The values of band gaps in the table come from PBE+D4 calculations in CP2K 2026.2 on 7 crystals of space group R3m. We take the crystal structures as relaxed with PBEsol and do not relax them again. The column for mean atomic mass follows directly from each formula and involves no calculation of the crystal.

```
crystal,band gap (eV),mean atomic mass (u)
Al2Ga3P5,1.540,41.8
Al2Ga3As5,0.881,63.8
KSe3I,0.817,80.6
ZnCdSe2,0.712,83.9
Al2Ga3Sb5,0.417,87.2
Zn2Hg2TeSe2S,0.000,106.2
Tl8Te2SeC4S,0.000,128.1
```

Along the series Al2Ga3P5 1.540 eV, Al2Ga3As5 0.881 eV, Al2Ga3Sb5 0.417 eV, the band gap falls at each step down the group. A higher mean atomic mass tends to go with a smaller band gap in this set. As is usual for PBE+D4, the calculated band gaps tend to fall below measured values.